## Formation energy and mean nearest-neighbour distance of crystals that contain aluminium

The table below gives the formation energy and mean nearest-neighbour distance of 14 crystals that contain aluminium, calculated with PBE in VASP. The mean atomic mass listed here requires no calculation beyond averaging the atomic masses in the formula.

```
crystal       structure  formation energy (eV/atom)  mean atomic mass (u)  mean nearest-neighbour distance (Å)
AlSb              I-4m2                      0.0786                    74                                2.850
La2Al8Ni         P4/mmm                     -0.3593                    50                                2.832
TiAl5             P-3m1                     -0.0804                    30                                2.820
Al2In4Sb3As3         Cm                     -0.1916                    92                                2.659
LaAl2Co            Cmmm                     -0.4199                    63                                2.653
AlIn2As3         Cmc2_1                     -0.3045                    80                                2.574
Al6Ni3Ag          P-3m1                     -0.4379                    45                                2.493
Al4GaIn2As6P         Cm                     -0.3970                    63                                2.478
Al3InAs2P2           P1                     -0.4623                    51                                2.434
YSc4Al2N7           R3m                     -1.5814                    30                                2.211
InAlN2            P-6m2                     -0.2671                    42                                2.066
Sc2AlBiO6            R3                     -2.7197                    42                                2.021
LuAl6GaO12           R3                     -2.8950                    30                                1.902
AlBiO4           P3_121                     -1.5138                    50                                1.817
```

The mean nearest-neighbour distance and the formation energy broadly rise together: entries whose mean nearest-neighbour distance is larger mostly have a formation energy that is higher too. LaAl2Co and InAlN2 illustrate an exception: the mean nearest-neighbour distance of LaAl2Co (2.653 Å) is larger than that of InAlN2 (2.066 Å), but the formation energy of LaAl2Co (-0.4199 eV/atom) is lower than that of InAlN2 (-0.2671 eV/atom). The formation energy ranges from -2.8950 eV/atom for LuAl6GaO12 up to 0.0786 eV/atom for AlSb.